## Crystals of space group Imm2 that contain sulfur: minimum direct gaps

In this experiment 8 crystals of space group Imm2 that contain sulfur were calculated with LAK in VASP 6.6.1, and their minimum direct gaps are set out below. Structural relaxation preceded these calculations and was done with PBEsol. The mean atomic mass is not a calculated result. It follows directly from the chemical formula.

| crystal | minimum direct gap (eV) | mean atomic mass (u) |
|---|---|---|
| Sn2SeS3 | 1.21 | 69 |
| SnPb2TeS2 | 0.42 | 121 |
| Mg2Hg3S5 | 1.40 | 81 |
| Cd3TeSeS | 1.27 | 96 |
| MgZn2S3 | 3.63 | 42 |
| Zn3TeSeS | 2.03 | 72 |
| Mg3TeSeS | 3.01 | 52 |
| Zn5TeSeS3 | 2.11 | 63 |

The minimum direct gap ranges from 0.42 eV for SnPb2TeS2 to 3.63 eV for MgZn2S3. The mean atomic mass and the minimum direct gap broadly run against each other: crystals whose mean atomic mass is higher mostly have a smaller minimum direct gap.

Mg2Hg3S5 and Sn2SeS3 do not fit the pattern. With 81 u, Mg2Hg3S5 has a higher mean atomic mass than Sn2SeS3 with 69 u, yet the minimum direct gap of Mg2Hg3S5 (1.40 eV) is larger than that of Sn2SeS3 (1.21 eV). Averaged over the 3 crystals that contain magnesium, the minimum direct gap is 2.68 eV, against 1.41 eV for the others.